**The lattice parameter a, density and band gap of crystals of space group I-4m2**

For 9 crystals of space group I-4m2, the lattice parameter a, density and band gap were calculated with RPBE using Quantum ESPRESSO, and the results are collected in the table below.

| crystal | a (Å) | density (g/cm³) | band gap (eV) |
|---|---|---|---|
| ZrSiO4 | 3.78 | 4.3 | 3.29 |
| TiMoN | 4.26 | 7.1 | 0.00 |
| ZrGeO4 | 3.89 | 4.8 | 2.79 |
| LaFePtSn2 | 4.65 | 8.8 | 0.00 |
| GeSnO4 | 3.95 | 5.5 | 1.01 |
| WGeO4 | 3.88 | 6.0 | 0.00 |
| ZrTiO4 | 3.94 | 4.2 | 2.20 |
| LaFePtSi2 | 4.12 | 8.4 | 0.00 |
| ZrHfO4 | 4.05 | 6.3 | 4.09 |

The density and the lattice parameter a tend to increase together: crystals with a higher density mostly show a larger lattice parameter a. Compared with ZrTiO4, WGeO4 has the higher density (6.0 g/cm³ against 4.2 g/cm³) and nevertheless the smaller lattice parameter a (3.88 Å against 3.94 Å), contrary to the tendency. The 6 crystals that contain oxygen have a mean lattice parameter a of 3.92 Å, against 4.34 Å for the remaining crystals.